Results for films with (10-11) faces: work function and density of states near the Fermi level

I have now computed work function and density of states near the Fermi level for 19 films with (10-11) faces with HSE06, running the unnamed code, and the results are collected in the following table. All structures were relaxed beforehand with r2SCAN, and I kept them fixed for the calculations reported here.

```
crystal        crystal structure    film  work function (eV)  DOS within 0.2 eV of the Fermi level (states/eV per atom)
Ba2Sr7(10-11)              P-3m1  10.5 Å               2.468                                                      1.299
Pt3Ru2(10-11)               R-3m   9.4 Å               5.095                                                      0.970
Ta6V7(10-11)                R-3m   4.3 Å               4.120                                                      0.935
Ta6Nb(10-11)                 R-3   8.2 Å               3.952                                                      0.915
Ti3Sn(10-11)            P6_3/mmc  10.3 Å               3.457                                                      0.703
Ti(10-11)                 P6/mmm  20.5 Å               4.023                                                      0.568
Ta2N(10-11)                P-31m   6.7 Å               3.576                                                      0.430
Zr3O2(10-11)                R-3c   9.2 Å               2.807                                                      0.423
FeSn(10-11)               P6/mmm   5.2 Å               4.596                                                      0.345
AgSnBi(10-11)               R-3m  11.5 Å               4.421                                                      0.330
BaSi2(10-11)              P6/mmm  14.5 Å               3.046                                                      0.314
Ag(10-11)               P6_3/mmc   6.6 Å               4.321                                                      0.272
VB2(10-11)                P6/mmm  15.6 Å               4.563                                                      0.265
TiB2(10-11)               P6/mmm   6.1 Å               4.483                                                      0.246
Mo2O3(10-11)                R-3c   9.7 Å               3.899                                                      0.238
Cu3Ge(10-11)            P6_3/mmc  12.2 Å               4.402                                                      0.230
AlB2(10-11)               P6/mmm   6.1 Å               4.523                                                      0.201
ZrO(10-11)                 P-62m   7.8 Å               3.108                                                      0.199
HfB2(10-11)               P6/mmm  10.6 Å               4.301                                                      0.197
```

In this table, the density of states near the Fermi level and the work function show no clear connection. I find the highest density of states near the Fermi level for Ba2Sr7(10-11), at 1.299 states/eV per atom, and the lowest density of states near the Fermi level for HfB2(10-11), at 0.197 states/eV per atom. I compared AlB2(10-11) and ZrO(10-11), whose density of states near the Fermi level is almost the same at 0.201 states/eV per atom and 0.199 states/eV per atom. Their work function, however, is clearly different, 4.523 eV for the first and 3.108 eV for the second.